Calculated values, MACE-MPA-0 in MACE: longitudinal speed of sound, Poisson's ratio and density for 19 crystals of space group P4/mmm that contain oxygen, one row per crystal.

```
crystal     longitudinal speed of sound (km/s)  Poisson's ratio  density (g/cm³)
Ba2SnPbO6                                 5.18             0.26              7.4
Ba2NbGaO6                                 6.17             0.25              6.4
Sr2HfNbO6                                 6.49             0.28              6.5
SrPbO2                                    4.29             0.30              7.5
Sr2ZrNbO6                                 7.02             0.29              5.3
Re2MoO9                                   7.62             0.27              6.1
MgHfAl2O6                                 7.70             0.25              6.0
Gd4BiSbO4                                 3.78             0.31              8.2
SrNb2PbO6                                 5.97             0.35              7.0
Sr3Hf2TaO9                                6.16             0.27              7.5
Ba2ZrSnO6                                 6.23             0.25              6.4
KYNb2O6                                   7.14             0.34              5.1
Ba3Zr2HfO9                                6.38             0.26              6.7
Ba3Zr2SnO9                                6.36             0.25              6.2
BaNb2PbO6                                 5.75             0.35              7.3
Ba2ZrTaO6                                 5.94             0.28              7.2
SrMgO2                                    6.86             0.22              4.1
Sr2NbAlO6                                 7.45             0.24              5.2
Sr2NbRuO6                                 6.42             0.32              5.9
```

As a rough rule, a higher density comes with a lower longitudinal speed of sound in these crystals. Compare MgHfAl2O6 and SrMgO2. The density of MgHfAl2O6 is higher (6.0 g/cm³ against 4.1 g/cm³), and still its longitudinal speed of sound is higher (7.70 km/s against 6.86 km/s). The 4 crystals that contain lead have a mean longitudinal speed of sound of 5.30 km/s, the others one of 6.51 km/s. I get the lowest longitudinal speed of sound for Gd4BiSbO4 (3.78 km/s) and the highest longitudinal speed of sound for MgHfAl2O6 (7.70 km/s).